Calculated mean nearest-neighbour distance and surface energy of films that contain nickel

What follows is a set of 12 films that contain nickel, with the mean nearest-neighbour distance and surface energy of each worked out by calculation with PET-OMat-S in UPET.

```
crystal          crystal structure    film  mean nearest-neighbour distance (Å)  surface energy (J/m²)
Fe2Ni(110)                  I4/mmm   8.6 Å                                2.464                   2.48
Ni3Pt(001)                    C2/c   5.5 Å                                2.486                   2.21
FeNi(100)                     C2/m   4.1 Å                                2.437                   2.03
Fe2NiPt(110)                  Pmmm   6.3 Å                                2.505                   1.90
Ni3Si(111)              Cu3Au type   6.0 Å                                2.447                   1.86
Ni2Ge(001)                    Pnma  14.5 Å                                2.384                   1.62
NiAg(11-20)                WC type   5.5 Å                                2.491                   1.17
Ni3Sn2(001)                   Pnma   8.2 Å                                2.528                   1.16
Zn2Ni3Sn2(001)                C2/m   9.4 Å                                2.475                   1.09
InNiPdSb(100)               Pmn2_1   5.5 Å                                2.562                   0.88
ZnNiSn2(10-10)               P-3m1   7.3 Å                                2.548                   0.72
ZnInNiSb(11-20)               P3m1   8.5 Å                                2.544                   0.71
```

For mean nearest-neighbour distance, InNiPdSb(100) sits at the upper end of the table with 2.562 Å and Ni2Ge(001) at the lower end with 2.384 Å. On the whole, crystals with a higher surface energy have a smaller mean nearest-neighbour distance, though the rule is not strict. The comparison of Ni3Pt(001) with Ni2Ge(001) goes against the trend. With 2.21 J/m² to 1.62 J/m², Ni3Pt(001) has the higher surface energy, but with 2.486 Å to 2.384 Å, its mean nearest-neighbour distance is the larger of the two. The same thing happens with Fe2NiPt(110) and Zn2Ni3Sn2(001), whose surface energies are 1.90 J/m² and 1.09 J/m² respectively. Despite the higher surface energy, Fe2NiPt(110) ends up with a mean nearest-neighbour distance of 2.505 Å, which is larger than the 2.475 Å of Zn2Ni3Sn2(001).